### Mean nearest-neighbour distance, density and minimum optical phonon frequency of crystals of four elements, calculated values

The following table gives the mean nearest-neighbour distance, density and minimum optical phonon frequency for 14 crystals of four elements. These values come from SevenNet-l3i5 calculations carried out in SevenNet 0.13.0.

```
crystal     structure  mean nearest-neighbour distance (Å)  density (g/cm³)  min. optical phonon at Γ (cm⁻¹)
ZrTaNb2N4        Pmm2                               2.2163             9.56                              123
TaWMo2As4       P-6m2                               2.4520             8.67                             -129
YPb2BiO6        Fm-3m                               2.3034             8.38                             -207
ZrSnPb2O6        Pmm2                               2.1544             8.11                              -61
Ba2InSbO6      P4/mmm                               2.2151             6.71                               80
ScTaSn2O6        Pmm2                               2.0141             6.55                             -131
HfNbVSi6           P2                               2.5433             6.19                               94
HfTi2MoO8        Cmmm                               1.9947             5.95                             -184
CsZr2InO6      P4/mmm                               2.2496             5.87                             -184
Ba2SrZr3O9      P-3m1                               2.2889             5.68                              -99
Ca2RuSnO6      P4/mmm                               2.1440             5.12                             -149
Na3Co3GeO8       P2/m                               2.0096             4.70                              107
InBSeF4         F-43m                               1.9011             4.41                              -82
Mg2CdAsP         P3m1                               2.6681             4.17                               85
```

The minimum optical phonon frequency is highest for ZrTaNb2N4 (123 cm⁻¹) and lowest for YPb2BiO6 (-207 cm⁻¹). Ordering the crystals by mean nearest-neighbour distance does not produce a recognizable trend in the minimum optical phonon frequency. The mean minimum optical phonon frequency is -92 cm⁻¹ among the 9 crystals that contain oxygen and 18 cm⁻¹ among the rest. Although their mean nearest-neighbour distance is almost equal, at 2.0141 Å for ScTaSn2O6 and 2.0096 Å for Na3Co3GeO8, the two differ clearly in minimum optical phonon frequency: -131 cm⁻¹ against 107 cm⁻¹.

Where the table lists a negative phonon frequency, the frequency is imaginary, and the structure is unstable in the form considered.